Crystals of space group Fm-3m: volume per atom and Fermi velocity

We calculated the volume per atom and Fermi velocity of 10 crystals of space group Fm-3m with PBEsol, using VASP, and collected the results in the table. The formula alone determines the mean atomic mass, so that column is not a result of the calculations.

| crystal | volume per atom (Å³) | mean atomic mass (u) | mean Fermi velocity (×10⁵ m/s) |
|---|---|---|---|
| Ni3Si | 10.46 | 51.0 | 4.643 |
| Fe3Pd | 12.39 | 68.5 | 2.467 |
| FeNi3 | 10.68 | 58.0 | 2.549 |
| TaNb3 | 17.54 | 114.9 | 5.384 |
| AlMo3 | 15.08 | 78.7 | 4.572 |
| Pd3Sn | 15.75 | 109.5 | 8.278 |
| Cu3Au | 12.92 | 96.9 | 11.014 |
| Au3Bi | 19.94 | 200.0 | 10.585 |
| InAu3 | 18.00 | 176.4 | 13.405 |
| PdPt3 | 15.02 | 172.9 | 4.647 |

Where the Fermi velocity is higher, the mean atomic mass is usually higher too. An exception is Cu3Au: its Fermi velocity is higher than that of PdPt3 (11.014 ×10⁵ m/s against 4.647 ×10⁵ m/s), yet its mean atomic mass is lower (96.9 u against 172.9 u). Mean Fermi velocity: 11.668 ×10⁵ m/s for the 3 crystals that contain gold, 4.649 ×10⁵ m/s for all others.